### Crystals of space group R-3m: computed band gaps

For 9 crystals of space group R-3m we compute the band gaps with optB88-vdW in SIESTA. The table gives the values. The structures come from a prior relaxation with PBEsol. The mean atomic mass does not come from the calculations. It follows from the formula.

| crystal | mean atomic mass (u) | band gap (eV) |
|---|---|---|
| Mg5Zn2O7 | 26.02 | 3.43 |
| Mg5Hg2O7 | 45.34 | 1.20 |
| LiGaO2 | 27.17 | 4.04 |
| Ti4AlN5 | 28.85 | 0.00 |
| MnFe2Ni12Pd | 61.09 | 0.00 |
| AlIn3Cd2O8 | 51.73 | 1.24 |
| Mg5Cd2O7 | 32.74 | 2.27 |
| BaGaAg2 | 105.70 | 0.00 |
| Re2W3 | 184.79 | 0.00 |

Sorting by mean atomic mass, we find that the band gap mostly falls as the mean atomic mass rises. A comparison of AlIn3Cd2O8 and Ti4AlN5 runs against this tendency. AlIn3Cd2O8 has the higher mean atomic mass of the two (51.73 u against 28.85 u), while its band gap (1.24 eV) is larger than that of Ti4AlN5 (0.00 eV). For the 5 crystals that contain oxygen, the mean band gap is 2.44 eV, compared with 0.00 eV for the rest.